This table contains 9 crystals that contain magnesium with their band gap, effective hole mass and effective electron mass, calculated with PBE in GPAW 26.7.0. Before the property calculations, each structure was relaxed with PBEsol. Some of these crystals exist only on paper. Calculations of this kind cannot show which of them can be made.

```
crystal              band gap (eV)  hole mass (mₑ)  electron mass (mₑ)
MgZnHgTe3 (C222_1)            0.90             0.2                 0.1
MgCd3TeSe3 (P3m1)             0.72             0.3                 0.1
Mg3Zn6Cd3Se8S4 (Cm)           1.25             0.4                 0.1
MgCd3Se2S2 (Cmm2)             1.29             0.3                 0.1
MgZn4CdO6 (P3m1)              0.38             0.6                 0.2
Mg3ZnSe4 (P3m1)               1.99             0.4                 0.2
MgHgSnSe2S2 (C2)              1.30             0.4                 0.2
MgS (rock salt)               2.82             0.5                 0.3
MgAl4CdO8 (F-43m)             3.65             1.1                 0.3
```

Among the crystals listed, effective hole mass is largest for MgAl4CdO8 and smallest for MgZnHgTe3, with 1.1 mₑ and 0.2 mₑ respectively. In most cases, the larger the effective hole mass, the larger the effective electron mass. The tendency does not hold for MgZn4CdO6 compared with MgS. Although MgZn4CdO6 has the larger effective hole mass (0.6 mₑ, against 0.5 mₑ for MgS), its effective electron mass of 0.2 mₑ is smaller than the 0.3 mₑ of MgS. The 5 crystals that contain selenium have a mean effective hole mass of 0.4 mₑ. For the others, the mean is 0.6 mₑ.